Band gap and net spin moment per atom for crystals of space group P6_3/mmc

This table holds calculated band gap and net spin moment per atom for 6 crystals of space group P6_3/mmc. The method was r2SCAN+rVV10, and the program was VASP 6.6.1. Before these calculations, the geometries were relaxed with r2SCAN.

| crystal | band gap (eV) | net moment per atom (μB) |
|---|---|---|
| CsMnI3 | 2.8 | 0.000 |
| RbNiCl3 | 2.2 | 0.400 |
| CsVBr3 | 1.7 | 0.600 |
| CsVI3 | 1.6 | 0.600 |
| CsNiI3 | 1.4 | 0.000 |
| RbCuCl3 | 0.0 | 0.200 |

Top of the range in band gap: CsMnI3, 2.8 eV. Bottom: RbCuCl3, 0.0 eV. Plotted against the net spin moment per atom, the band gap shows no clear pattern.